Using SCAN as implemented in VASP, we computed the minimum direct gaps of 17 crystals that contain antimony. The table below summarizes these values. The calculations start from structures that had already been relaxed with r2SCAN. The column for mean atomic mass is derived from each formula and does not depend on the calculations.

```
crystal	structure	minimum direct gap (eV)	mean atomic mass (u)
GaAlSb2	R3m	0.35	85.06
AlSb	zinc blende	1.79	74.37
Al4GaSb5	Imm2	1.27	78.65
NbRuSb	half-Heusler	1.75	105.25
YSbO4	I4_1/amd	3.05	45.78
Sb2O5	P2_1/c	0.89	46.22
AlIn3Sb2P2	Amm2	0.22	84.61
Al3InSb3As	Cm	0.56	79.50
Al3Ga2Sb5	Imm2	0.93	82.92
Ba4Sb2O	I4/mmm	0.94	115.55
Rb3SbBr6	Fm-3m	3.10	85.76
Al2InSb3	P3m1	0.80	89.01
B3SbAs2	Imm2	1.58	50.67
AlCdSbS	R3m	0.55	73.30
Al2GaSb3	P3m1	0.58	81.49
Na3Sb	P6_3/mmc	0.93	47.68
Al6SbAs3P2	Cm	1.86	47.53
```

Of all the entries, Rb3SbBr6 reaches the largest minimum direct gap, 3.10 eV, whereas AlIn3Sb2P2 shows the smallest, 0.22 eV. Sorting the crystals by mean atomic mass brings no visible order to their minimum direct gap. With an almost equal mean atomic mass, 84.61 u for AlIn3Sb2P2 and 85.76 u for Rb3SbBr6, the two crystals still differ clearly in their minimum direct gap: 0.22 eV against 3.10 eV. Of the entries, 3 crystals contain indium, and their mean minimum direct gap is 0.53 eV, whereas the remaining crystals average 1.40 eV.